For 9 crystals of space group Imm2, I calculated minimum direct gaps with LDA in VASP 6.6.1, and the table collects them. The crystal structures had been relaxed with PBEsol before these calculations. Keep in mind that the mean atomic mass is simply worked out from the formula.

```
crystal    minimum direct gap (eV)  mean atomic mass (u)
Si2GeSnO8                     2.56                 31.29
Si5Ge                         0.93                 35.51
BaCaZr2O6                     3.67                 45.59
Al4GaAs5                      1.39                 55.23
Si4Ge5Sn                      0.24                 59.42
Si2Ge3Sn                      0.46                 65.46
AlIn2As3                      0.22                 80.23
Al2In3Sb5                     0.25                100.72
MgZnHgTe3                     0.60                112.18
```

Crystals with a larger minimum direct gap mostly have a lower mean atomic mass, though not in every case. MgZnHgTe3 goes against this: its minimum direct gap is larger than that of Si4Ge5Sn (0.60 eV against 0.24 eV), yet its mean atomic mass is higher, 112.18 u against 59.42 u. For AlIn2As3 the minimum direct gap is 0.22 eV, the smallest in the set, whereas BaCaZr2O6 reaches 3.67 eV, the largest.